# Maximum zone-centre phonon frequency without LO shift, formation energy, volume per atom and minimum optical phonon frequency in a set of crystals of space group R3m

Here I report calculated maximum zone-centre phonon frequency without LO shift, formation energy, volume per atom and minimum optical phonon frequency for 7 crystals of space group R3m. All values come from PET-OMat-S calculations carried out in UPET.

<table>
<tr><th>crystal</th><th>max. phonon at Γ, no LO shift (cm⁻¹)</th><th>formation energy (eV/atom)</th><th>volume per atom (Å³)</th><th>min. optical phonon at Γ (cm⁻¹)</th></tr>
<tr><td>BeGeAsP</td><td>532</td><td>−0.15</td><td>18.9</td><td>78.76</td></tr>
<tr><td>FeNiPdPt</td><td>275</td><td>−0.04</td><td>13.6</td><td>61.38</td></tr>
<tr><td>GdYPt2Sb2</td><td>181</td><td>−1.19</td><td>24.4</td><td>60.70</td></tr>
<tr><td>MgZn4Se4S</td><td>326</td><td>−0.82</td><td>23.6</td><td>34.91</td></tr>
<tr><td>Ga3In4Sb7</td><td>200</td><td>−0.11</td><td>33.8</td><td>19.69</td></tr>
<tr><td>AlCo8W3</td><td>411</td><td>−0.03</td><td>11.9</td><td>−58.86</td></tr>
<tr><td>In5B2N7</td><td>1169</td><td>0.20</td><td>13.2</td><td>−253.12</td></tr>
</table>

In general, the formation energy is lower where the volume per atom is larger, although the trend is not strict. Compare Ga3In4Sb7 and MgZn4Se4S. The volume per atom of Ga3In4Sb7 is larger (33.8 Å³ against 23.6 Å³), but its formation energy is higher (−0.11 eV/atom against −0.82 eV/atom), contrary to the tendency. Of all entries, Ga3In4Sb7 has the largest volume per atom (33.8 Å³) and AlCo8W3 the smallest (11.9 Å³). Following common practice, I give imaginary phonon frequencies in the table as negative values, and each of them marks the structure as unstable in this form. Some of these crystals exist only on paper, and calculations like mine do not show whether all of them can be made.